Calculated surface energy and electron affinity for films with (001) faces

This entry lists 10 films with (001) faces together with their surface energy and electron affinity, which I obtained from r2SCAN calculations in the unnamed code.

| crystal | crystal structure | film | surface energy (J/m²) | electron affinity (eV) |
|---|---|---|---|---|
| SiO2(001) | rutile | 6.7 Å | 3.05 | 3.9 |
| GeO2(001) | rutile | 8.7 Å | 2.24 | 6.0 |
| RuWO4(001) | P-42_1m | 11.3 Å | 1.78 | 5.4 |
| HfO2(001) | P2_1/c | 5.3 Å | 1.46 | 2.6 |
| MgNb2S4(001) | Pnnm | 5.0 Å | 1.37 | 4.6 |
| Na2Be2O3(001) | P2_1/c | 4.9 Å | 0.89 | 1.4 |
| MgH2(001) | rutile | 9.0 Å | 0.79 | 1.7 |
| Pb2TeSe(001) | C2/m | 7.3 Å | 0.39 | 3.7 |
| CaBr2(001) | rutile | 8.8 Å | 0.34 | 1.9 |
| Li2HIO(001) | Pnma | 13.0 Å | 0.24 | 1.7 |

On the whole, the surface energy is higher where the electron affinity is larger. CaBr2(001) does not fit this: its electron affinity is larger than that of Na2Be2O3(001) (1.9 eV against 1.4 eV), yet its surface energy is lower (0.34 J/m² against 0.89 J/m²). SiO2(001) has the highest surface energy in the table, 3.05 J/m², and Li2HIO(001) the lowest, 0.24 J/m². Averaged over the 6 crystals that contain oxygen, the surface energy is 1.61 J/m². For the rest it is 0.72 J/m².